### Calculated effective electron mass and band gap for crystals that contain indium

The workflow computed effective electron mass and band gap for 9 crystals that contain indium. It used r2SCAN as the method and the unnamed code as the program. The results are collected in the following table. PBE was used for an earlier relaxation of the crystal structures. Unlike the other values, the mean atomic mass requires no calculation. The formula determines it.

| crystal | electron mass (mₑ) | mean atomic mass (u) | band gap (eV) |
|---|---|---|---|
| AlGa2In3N6 (Cm) | 0.11 | 49.6 | 0.92 |
| Ca2In2O5 (Ima2) | 0.35 | 43.3 | 1.43 |
| YScAlInN4 (Cm) | 0.27 | 41.5 | 2.04 |
| Al2Ga2InSb5 (R3m) | 0.03 | 91.7 | 0.30 |
| AlInO3 (R3) | 0.29 | 38.0 | 2.93 |
| In2SiGeO7 (Cm) | 0.31 | 40.2 | 2.86 |
| AlGa2In2As2P3 (Cm) | 0.09 | 63.9 | 1.13 |
| Al3In2As5 (C2) | 0.09 | 68.5 | 1.33 |
| YIn2BN4 (I4/mmm) | 0.10 | 48.2 | 0.65 |

In this table, a larger band gap tends to go with a lower mean atomic mass. The tendency has exceptions. The tendency does not hold for every pair. For Al3In2As5, the band gap is larger than for YIn2BN4 (1.33 eV and 0.65 eV), but the mean atomic mass is higher (68.5 u and 48.2 u). The band gap ranges from 0.30 eV for Al2Ga2InSb5 to 2.93 eV for AlInO3.